**Calculated density and formation energy of crystals that contain aluminium**

Calculations with optB88-vdW in SIESTA yielded the density and formation energy of 13 crystals that contain aluminium, which are listed below.

| crystal | structure | density (g/cm³) | formation energy (eV/atom) |
|---|---|---|---|
| YAlGaN3 | C2/m | 5.6 | -1.22 |
| LuAlGa2S6 | R3 | 4.3 | -1.21 |
| Al5InSbN5 | P3m1 | 4.3 | -1.14 |
| Al4AsN3 | Cm | 3.5 | -1.13 |
| InAlN2 | P3m1 | 5.2 | -0.88 |
| Al2CoIr | Heusler | 9.8 | -0.81 |
| Al2CoNi | Cm | 5.8 | -0.52 |
| Al4CuPt | I422 | 6.3 | -0.46 |
| AlGa2SbAs2 | I-4m2 | 4.6 | -0.35 |
| AlIn5As4P2 | Pmm2 | 4.8 | -0.29 |
| NaAlGe | P4/nmm | 3.1 | -0.27 |
| Ti2AlCu | Pmmm | 5.1 | -0.24 |
| AlCu2Ir | R3m | 10.8 | -0.24 |

Of all entries, AlCu2Ir shows the highest density, 10.8 g/cm³, and NaAlGe the lowest, 3.1 g/cm³. We find no systematic dependence of the density on the formation energy among these crystals. For the 3 crystals that contain copper, the mean density amounts to 7.4 g/cm³. The remaining crystals average 5.1 g/cm³. These results do not imply that all of the crystals can be prepared. Calculations of this kind are silent on that question, and some of the structures are hypothetical.